### Calculated defect formation energy and gap between filled and empty levels of point defects in crystals that contain oxygen

Listed below are 14 point defects in crystals that contain oxygen with their defect formation energy and gap between filled and empty levels, as computed with PBEsol in Quantum ESPRESSO.

```
crystal    crystal structure                                                                defect  defect formation energy (eV)  gap between filled and empty levels (eV)
Zn4SiGeO8                I-4                                          Zn vacancy, cell of 27 atoms                          6.43                                      0.00
MgZnO2                    Cm                            Mg vacancy (site 1 of 2), cell of 35 atoms                          8.11                                      0.00
BaTiO3                    Pm                                          Ti vacancy, cell of 29 atoms                         14.67                                      0.00
Bi2SeO2               I4/mmm                                   Se-on-Bi antisite, cell of 25 atoms                          2.89                                      0.00
MgSiO3                  C2/m                                          Mg vacancy, cell of 29 atoms                          7.77                                      0.00
Hf3TiO8                I-42m                                      H interstitial, cell of 25 atoms                          2.02                                      0.02
NaNbO3                   R-3                                          Nb vacancy, cell of 39 atoms                         17.51                                      0.07
K2V2MnO7             P-42_1m                                           K vacancy, cell of 23 atoms                          2.97                                      0.13
MgZnCd2O4                 Pm                                   Mg-on-Zn antisite, cell of 32 atoms                         -2.43                                      0.62
Cu2O                P4_2/nnm  O vacancy, +0.8% biaxial strain in the (001) plane, cell of 23 atoms                          1.09                                      0.89
ZrHfGe2O8                I-4                             O vacancy (site 1 of 2), cell of 23 atoms                          4.03                                      2.73
LaAs3O9               C222_1                             O vacancy (site 5 of 5), cell of 25 atoms                          1.14                                      2.95
Mg2GeSnO6                 R3                                   Sn-on-Ge antisite, cell of 40 atoms                          0.47                                      3.17
Sc2AlInO6                 R3                                      O interstitial, cell of 41 atoms                          1.55                                      3.76
```

A larger gap between filled and empty levels tends to accompany a lower defect formation energy, though not in every case. Although the Nb vacancy in NaNbO3 has a larger gap between filled and empty levels than the Zn vacancy in Zn4SiGeO8 (0.07 eV and 0.00 eV), its defect formation energy of 17.51 eV is higher than the 6.43 eV of the Zn vacancy in Zn4SiGeO8.